**Table of ionisation energy, electron affinity and minimum direct gap for films that contain oxygen**

Calculations with vdW-DF2 in SIESTA were carried out for 15 films that contain oxygen, and the resulting ionisation energy, electron affinity and minimum direct gap are collected in the table. Structural relaxation was done separately with PBEsol, and the relaxed structures were used as input.

```
crystal           crystal structure                     film  ionisation energy (eV)  electron affinity (eV)  minimum direct gap (eV)
CdSnO3(0001)                    R-3                   20.0 Å                   6.614                     5.3                     1.36
Mg2SiSnO6(100)                    –  10 Å, Sn at the surface                   6.707                     4.4                     2.34
ZrHfO4(001)                  P2_1/c                    5.4 Å                   6.870                     3.5                     3.35
Pb2O3(010)                     Cmcm                    5.5 Å                   5.554                     3.9                     2.10
In2O3(001)                     C2/m                    6.6 Å                   6.895                     6.1                     0.94
Sc2O3(0001)                    R-3c                    7.1 Å                   8.636                     3.8                     4.95
ZnCd2HgO4(11-20)               P3m1                    5.2 Å                   5.749                     4.8                     1.06
MgGeO3(001)                    C2/c                    7.6 Å                   6.736                     5.1                     1.66
Ga2O3(100)                     C2/m                    6.0 Å                   7.409                     5.3                     2.14
MgSiO3(100)                       –  10 Å, Si at the surface                   6.784                     3.6                     3.20
YTaO4(010)                     P2/c                   10.8 Å                   7.763                     3.7                     4.20
LuVO4(001)                   I4_1/a                    8.2 Å                   7.654                     5.1                     2.55
InGaZnO4(11-20)                 R3m                    6.6 Å                   6.627                     5.0                     1.73
CaCdS2O8(010)                  Amm2                    6.9 Å                   7.833                     4.0                     3.86
KIO3(010)                    P2_1/m                    6.4 Å                   6.664                     2.8                     3.94
```

The largest electron affinity in the table is found for In2O3(001) (6.1 eV), and the smallest electron affinity for KIO3(010) (2.8 eV). Where a crystal has a larger minimum direct gap than another, its electron affinity is in most cases smaller. An exception is found for Ga2O3(100) and ZnCd2HgO4(11-20): Ga2O3(100) has the larger minimum direct gap of the two (2.14 eV against 1.06 eV), yet its electron affinity is larger (5.3 eV against 4.8 eV). Pb2O3(010) and Ga2O3(100) have almost the same minimum direct gap (2.10 eV and 2.14 eV), but clearly differ in electron affinity (3.9 eV and 5.3 eV).